**Crystals that contain lead and their computed longitudinal speed of sound and shear modulus**

For 7 crystals that contain lead, we calculated longitudinal speed of sound and shear modulus with PET-OMat-S as implemented in UPET, and the results are collected below.

```
crystal            longitudinal speed of sound (km/s)  shear modulus (GPa)
Mg3PbSe2S2 (Cmmm)                               4.660                 32.5
Zr10Pb7 (P-31m)                                 4.096                 50.4
TiSnPbC (P3m1)                                  3.710                 28.5
Pb8Te4SeS3 (R-3m)                               2.997                 21.5
Pb4Te3Se (P4/mmm)                               2.762                 18.2
K2PbBi3 (R-3m)                                  2.278                  7.2
MgPb3 (P-6m2)                                   2.277                  4.8
```

Of all entries, Mg3PbSe2S2 has the highest longitudinal speed of sound, at 4.660 km/s, and MgPb3 the lowest, at 2.277 km/s. There is a clear tendency in the table for a higher longitudinal speed of sound to come with a higher shear modulus. Look at Mg3PbSe2S2 and Zr10Pb7 to see that the rule is not strict: Mg3PbSe2S2 has a higher longitudinal speed of sound (4.660 km/s against 4.096 km/s), but a lower shear modulus (32.5 GPa against 50.4 GPa).

Calculations of this kind don't tell us whether all of these crystals can be made. Some of them exist only on paper.